Distance to the site's neighbours and change in volume per atom of point defects in crystals that contain aluminium

Here we list 7 point defects in crystals that contain aluminium together with their distance to the site's neighbours and change in volume per atom. The values are results of MACE-MPA-0+D3(BJ) calculations that we run in MACE.

| crystal | crystal structure | defect | mean distance to neighbours (Å) | change in volume (%) |
|---|---|---|---|---|
| Sc2AlInN4 | Cm | 25% Hf | 2.222 | 0.087 |
| AlN | wurtzite | 4.17% C | 1.901 | 0.425 |
| AlGa5As2N4 | P3m1 | O-doped, cell of 36 atoms | 2.115 | 1.446 |
| GaAlAs2 | R3m | Sn-doped, cell of 28 atoms | 2.620 | 1.920 |
| Sc3Al2GaN6 | Cm | Hg-doped, cell of 24 atoms | 2.261 | 3.298 |
| AlCuO2 | P6_3/mmc | Se-doped, cell of 32 atoms | 2.422 | 4.010 |
| AlP | wurtzite | 25% Sn | 2.520 | 5.053 |

Crystals with a larger change in volume per atom mostly have a larger distance to the site's neighbours as well. One departure is seen for Se-doped AlCuO2, whose change in volume per atom of 4.010 % is larger than the 1.920 % of Sn-doped GaAlAs2, while its distance to the site's neighbours of 2.422 Å is smaller than the 2.620 Å of Sn-doped GaAlAs2. A mean distance to the site's neighbours of 2.125 Å holds for the 4 crystals that contain nitrogen, against 2.521 Å for the remaining ones. The distance to the site's neighbours ranges from 1.901 Å for AlN with 4.17% C to 2.620 Å for Sn-doped GaAlAs2.